### Results for crystals of space group I4/mmm: density, minimum direct gap and formation energy

The table lists 13 crystals of space group I4/mmm with their density, minimum direct gap and formation energy. All values were calculated with LAK in VASP.

| crystal | density (g/cm³) | minimum direct gap (eV) | formation energy (eV/atom) |
|---|---|---|---|
| NaAgS | 3.20 | 2.88 | −0.817 |
| NaAgO | 4.59 | 1.75 | −1.043 |
| K2CaH4 | 1.49 | 4.07 | −0.453 |
| K2MgH4 | 1.64 | 4.51 | −0.375 |
| YSc2N3 | 4.73 | 0.90 | −1.970 |
| Ba2ZrO4 | 5.87 | 3.91 | −3.443 |
| Sc2TeO2 | 4.93 | 2.06 | −2.947 |
| Ba3Sc2O5F2 | 5.25 | 4.43 | −3.715 |
| Ba3In2O5F2 | 6.13 | 3.35 | −2.892 |
| K2CdH4 | 2.75 | 3.49 | −0.215 |
| K2ZnH4 | 2.42 | 3.31 | −0.240 |
| Ba3Y2O5F2 | 5.29 | 3.93 | −3.645 |
| Ca2ZrO4 | 3.81 | 4.12 | −3.372 |

In this table, the formation energy and the minimum direct gap show no clear relation.